In a series of unnamed-code calculations with PBE, the elastic constant C11, shear modulus, elastic constant C13 and elastic constant C12 were determined for 10 crystals of space group R-3m, and the table summarizes the outcome.

\begin{tabular}{lrrrr}
\hline
crystal & C11 (GPa) & shear modulus (GPa) & C13 (GPa) & C12 (GPa) \\
\hline
Si2Ge3SnN8 & 478.15 & 168 & 85.2 & 120 \\
Zr3Hf2N5 & 449.08 & 153 & 173.2 & 141 \\
LaY4N5 & 286.63 & 105 & 78.3 & 79 \\
Mg4ZnO5 & 304.81 & 97 & 67.9 & 83 \\
SiGe & 154.71 & 55 & 29.6 & 38 \\
MgGa2P2 & 132.57 & 41 & 33.5 & 38 \\
SrPbCl4 & 50.56 & 12 & 30.2 & 25 \\
Na3LiI4 & 26.11 & 9 & 10.8 & 11 \\
TlPb & 48.63 & 8 & 24.9 & 28 \\
Cs2BrCl & 18.13 & 6 & 8.8 & 7 \\
\hline
\end{tabular}

The elastic constant C13 and the elastic constant C12 broadly rise together: crystals whose elastic constant C13 is higher usually also have a higher elastic constant C12. An exception to the trend appears when LaY4N5 is compared with Mg4ZnO5. The elastic constant C13 of LaY4N5, 78.3 GPa, is higher than that of Mg4ZnO5, 67.9 GPa, and still its elastic constant C12 is lower, 79 GPa against 83 GPa. If only the 3 crystals that contain nitrogen are considered, the average elastic constant C13 is 112.2 GPa, whereas the other crystals give an average of 29.4 GPa.